# Change in volume per atom, distance to the site's neighbours and gap between filled and empty levels in a set of point defects in crystals that contain sulfur

The table below lists the change in volume per atom, distance to the site's neighbours and gap between filled and empty levels of 19 point defects in crystals that contain sulfur, as calculated with HSE06 in the unnamed code.

<table>
<tr><th>crystal</th><th>crystal structure</th><th>defect</th><th>change in volume (%)</th><th>mean distance to neighbours (Å)</th><th>gap between filled and empty levels (eV)</th></tr>
<tr><td>AlGaCu2S4</td><td>I-42m</td><td>25% Zn</td><td>3.93</td><td>2.3532</td><td>0.000</td></tr>
<tr><td>GeS2</td><td>I-42d</td><td>Br-doped, cell of 48 atoms</td><td>2.29</td><td>2.4967</td><td>0.928</td></tr>
<tr><td>ZnS</td><td>wurtzite</td><td>5.56% Te</td><td>2.23</td><td>2.5750</td><td>3.046</td></tr>
<tr><td>Cu3AsS4</td><td>Pmn2_1</td><td>Sb-doped, cell of 32 atoms</td><td>2.20</td><td>2.5310</td><td>0.000</td></tr>
<tr><td>AlAgS2</td><td>P3m1</td><td>12.5% Se</td><td>2.10</td><td>2.4880</td><td>2.563</td></tr>
<tr><td>HgS</td><td>zinc blende</td><td>Pb-doped, cell of 32 atoms</td><td>2.04</td><td>2.8096</td><td>0.794</td></tr>
<tr><td>Ag2SO3</td><td>P2_1/c</td><td>Sb-doped, cell of 48 atoms</td><td>1.86</td><td>1.9227</td><td>1.109</td></tr>
<tr><td>Zn5Be2Se3S4</td><td>R3m</td><td>I-doped, cell of 42 atoms</td><td>1.31</td><td>2.7821</td><td>0.000</td></tr>
<tr><td>Mg2AlAgS4</td><td>I-42m</td><td>Na-doped, cell of 40 atoms</td><td>1.11</td><td>2.6635</td><td>0.094</td></tr>
<tr><td>Mg2ZnSe2S</td><td>Cmc2_1</td><td>Hg-doped, cell of 48 atoms</td><td>1.05</td><td>2.5976</td><td>3.303</td></tr>
<tr><td>MgHgS2</td><td>Cm</td><td>Cd-doped, cell of 32 atoms</td><td>0.76</td><td>2.5417</td><td>1.946</td></tr>
<tr><td>CuInS2</td><td>I-42d</td><td>Ru-doped, cell of 40 atoms</td><td>0.72</td><td>2.4225</td><td>0.952</td></tr>
<tr><td>BaYCuS3</td><td>Cmcm</td><td>Zn-doped, cell of 36 atoms</td><td>0.51</td><td>2.3445</td><td>0.000</td></tr>
<tr><td>SiS2</td><td>I-42d</td><td>Ga-doped, cell of 24 atoms</td><td>0.35</td><td>2.2795</td><td>0.051</td></tr>
<tr><td>Mg6Se5S</td><td>C2/m</td><td>P-doped, cell of 48 atoms</td><td>0.34</td><td>2.6363</td><td>0.000</td></tr>
<tr><td>ScZrAgS4</td><td>Imma</td><td>Cl-doped, cell of 28 atoms</td><td>0.25</td><td>2.7670</td><td>0.000</td></tr>
<tr><td>CuSbS2</td><td>Pnma</td><td>C-doped, cell of 32 atoms</td><td>-1.67</td><td>2.0215</td><td>0.000</td></tr>
<tr><td>In2Ag2Se3S</td><td>C2</td><td>Zn-doped, cell of 32 atoms</td><td>-1.87</td><td>2.4465</td><td>0.000</td></tr>
<tr><td>PbS</td><td>rock salt</td><td>12.5% Mg</td><td>-3.98</td><td>2.7940</td><td>0.776</td></tr>
</table>

Pb-doped HgS shows the largest distance to the site's neighbours in the table (2.8096 Å), while the smallest belongs to Sb-doped Ag2SO3 (1.9227 Å). The distance to the site's neighbours does not follow the gap between filled and empty levels in any evident way here. Averaged over the 5 crystals that contain copper, the distance to the site's neighbours is 2.3345 Å. For the remaining crystals the mean is 2.5572 Å.